# Computed volume per atom and Fermi velocity for crystals of space group R-3m

For 14 crystals of space group R-3m, the table gives the volume per atom and Fermi velocity, all calculated in VASP at the TPSS level.

\begin{tabular}{lrr}
\hline
crystal & volume per atom (Å³) & mean Fermi velocity (×10⁵ m/s) \\
\hline
CaZrSb2 & 28.1 & 6.04 \\
CsIrS2 & 26.3 & 2.63 \\
RbIrS2 & 25.4 & 2.40 \\
CeHf & 24.2 & 2.65 \\
CaZrAs2 & 23.1 & 5.92 \\
Hg2SeS & 22.7 & 5.23 \\
AlSb & 22.5 & 13.42 \\
CeTi & 21.4 & 2.33 \\
PdSn & 18.8 & 6.83 \\
AgPt & 16.0 & 8.37 \\
AlPt & 14.9 & 9.76 \\
PtRu & 14.4 & 4.34 \\
AlNiCu2 & 12.1 & 4.43 \\
TaVC2 & 10.1 & 4.97 \\
\hline
\end{tabular}

At 28.1 Å³, the volume per atom of CaZrSb2 is the largest volume per atom here. The smallest volume per atom is that of TaVC2, at 10.1 Å³. In this table, the Fermi velocity and the volume per atom don't seem to be related in any clear way. For the 3 crystals that contain platinum, the mean volume per atom comes to 15.1 Å³. The remaining crystals average 21.3 Å³.